For 8 point defects in crystals that contain lithium I calculated the maximum gap near the Fermi level and maximum shift of a host atom with PBEsol, using GPAW. The results are in the table below.

| crystal | crystal structure | defect | max. gap near the Fermi level (eV) | max. shift of a host atom (Å) |
|---|---|---|---|---|
| LiMgAs | half-Heusler | Mg-on-Li antisite, cell of 24 atoms | 1.23 | 0.1 |
| KNaLi2Te2 | Pmma | Te vacancy (site 1 of 2), cell of 23 atoms | 0.92 | 0.1 |
| LiAlS2 | P3m1 | Li interstitial, cell of 37 atoms | 1.56 | 0.2 |
| BaLi4P2 | I4_1/amd | Ba vacancy, cell of 27 atoms | 1.09 | 0.3 |
| Li3NbTe2S2 | Cmm2 | S-on-Te antisite, cell of 32 atoms | 1.19 | 0.3 |
| LiGaS2 | Pna2_1 | S vacancy (site 1 of 2), cell of 31 atoms | 2.46 | 0.6 |
| LiCl | Immm | Li interstitial, +1.6% biaxial strain in the (110) plane, cell of 33 atoms | 5.15 | 0.6 |
| Na6LiAgS4 | C2/m | Na vacancy (4-fold site), cell of 23 atoms | 2.35 | 0.8 |

- Where the maximum shift of a host atom is larger, the maximum gap near the Fermi level is usually larger too.
- One case against the trend: for the Ba vacancy in BaLi4P2 the maximum shift of a host atom is 0.3 Å and the maximum gap near the Fermi level is 1.09 eV, for the Mg-on-Li antisite in LiMgAs the maximum shift of a host atom is 0.1 Å and the maximum gap near the Fermi level is 1.23 eV. The larger maximum shift of a host atom here comes with the smaller maximum gap near the Fermi level.
- The largest maximum gap near the Fermi level in the table belongs to the Li interstitial in LiCl (5.15 eV), the smallest to the Te vacancy in KNaLi2Te2 (0.92 eV).